**Calculated elastic constant C12 and minimum optical phonon frequency for crystals of three elements**

Below you find the elastic constant C12 and minimum optical phonon frequency of 11 crystals of three elements. None of these values were measured. They were calculated with SevenNet-l3i5 in SevenNet 0.13.0.

| crystal | C12 (GPa) | min. optical phonon at Γ (cm⁻¹) |
|---|---|---|
| Zr5TiN6 (P-3m1) | 161.8 | 84.2 |
| Si2Sn3C (I-4m2) | 44.9 | 74.3 |
| AlAsO4 (P3_221) | 14.5 | 44.8 |
| Ga3In2N5 (R3m) | 101.3 | 60.1 |
| In2AuSb3 (P-3m1) | 38.9 | 21.1 |
| LiCu3O2 (R-3m) | 86.1 | 54.0 |
| Co3PdPt2 (P4/mmm) | 66.5 | 59.9 |
| TaAl10W (P312) | 111.7 | 75.2 |
| GaCu2Bi (P-6m2) | 77.7 | 81.6 |
| TlFeCo2 (Heusler) | 108.3 | 127.3 |
| V6AlP (Pm-3) | 151.6 | 157.6 |

Let us start with the minimum optical phonon frequency. V6AlP has the highest minimum optical phonon frequency in the table, at 157.6 cm⁻¹. In2AuSb3 has the lowest, at 21.1 cm⁻¹. The minimum optical phonon frequency and the elastic constant C12 tend to move together. Where the minimum optical phonon frequency is higher, the elastic constant C12 is usually higher too. A few crystals may not follow this.

Be careful with this trend. For Si2Sn3C, the minimum optical phonon frequency is 74.3 cm⁻¹ and the elastic constant C12 is 44.9 GPa. For LiCu3O2, the minimum optical phonon frequency is 54.0 cm⁻¹ and the elastic constant C12 is 86.1 GPa. Here the higher minimum optical phonon frequency comes with an elastic constant C12 that is lower. The minimum optical phonon frequency hardly differs between Si2Sn3C (74.3 cm⁻¹) and TaAl10W (75.2 cm⁻¹). The elastic constant C12 differs clearly: 44.9 GPa for Si2Sn3C, 111.7 GPa for TaAl10W.